The table below lists the density, mean nearest-neighbour distance and band gap of 9 crystals of space group Pna2_1, all calculated with PBEsol in the unnamed code.

| crystal | density (g/cm³) | mean nearest-neighbour distance (Å) | band gap (eV) |
|---|---|---|---|
| BeSiN2 | 3.242 | 1.7454 | 4.96 |
| Sc2O3 | 3.769 | 2.0019 | 4.22 |
| LiGaO2 | 4.189 | 1.8785 | 3.26 |
| Ga2O3 | 6.093 | 1.8762 | 2.34 |
| InAlN2 | 5.549 | 1.9554 | 1.59 |
| CdP2 | 4.231 | 2.2906 | 1.34 |
| ZnP2 | 3.646 | 2.2283 | 1.33 |
| InAgS2 | 4.990 | 2.4794 | 0.39 |
| CdHgS2 | 6.256 | 2.5255 | 0.28 |

As a rough rule, crystals with a larger band gap here tend to have a smaller mean nearest-neighbour distance, though not in every case. Sc2O3 and Ga2O3 go against the trend. The band gap is larger for Sc2O3 (4.22 eV versus 2.34 eV), but the mean nearest-neighbour distance of Sc2O3 (2.0019 Å) is larger than that of Ga2O3 (1.8762 Å).

The 3 crystals that contain oxygen have a mean band gap of 3.27 eV, and the rest have a mean of 1.65 eV. The largest band gap in the table belongs to BeSiN2 (4.96 eV). The smallest belongs to CdHgS2 (0.28 eV).